The table lists the calculated lattice parameter a, band gap and formation energy of 10 crystals of space group I-42d that contain arsenic, obtained with HSE06 in VASP 6.6.1. The mean atomic mass follows from the formula and is not a calculated result.

| crystal | a (Å) | mean atomic mass (u) | band gap (eV) | formation energy (eV/atom) |
|---|---|---|---|---|
| CdGeAs2 | 5.98 | 84 | 0.5 | −0.1608 |
| CaSiAs2 | 6.82 | 55 | 1.6 | −0.6607 |
| BeGeAs2 | 5.39 | 58 | 1.3 | −0.2684 |
| ZnSiAs2 | 5.62 | 61 | 1.8 | −0.2900 |
| ZnSnAs2 | 5.88 | 83 | 0.7 | −0.2742 |
| MgSiAs2 | 5.91 | 51 | 1.8 | −0.4132 |
| MgSnAs2 | 6.09 | 73 | 1.3 | −0.4069 |
| CuAsN2 | 4.63 | 42 | 1.6 | 0.3799 |
| ZnGeAs2 | 5.69 | 72 | 1.0 | −0.2484 |
| SrSiAs2 | 7.08 | 66 | 1.5 | −0.7084 |

- In the table, the largest lattice parameter a belongs to SrSiAs2 (7.08 Å) and the smallest lattice parameter a to CuAsN2 (4.63 Å).
- Where the lattice parameter a is larger, the formation energy is mostly lower.
- Against this tendency, CdGeAs2 has a larger lattice parameter a than ZnSiAs2 (5.98 Å and 5.62 Å) and still a higher formation energy (−0.1608 eV/atom and −0.2900 eV/atom).
- The mean lattice parameter a is 6.36 Å for the 4 crystals that contain silicon and 5.61 Å for the others.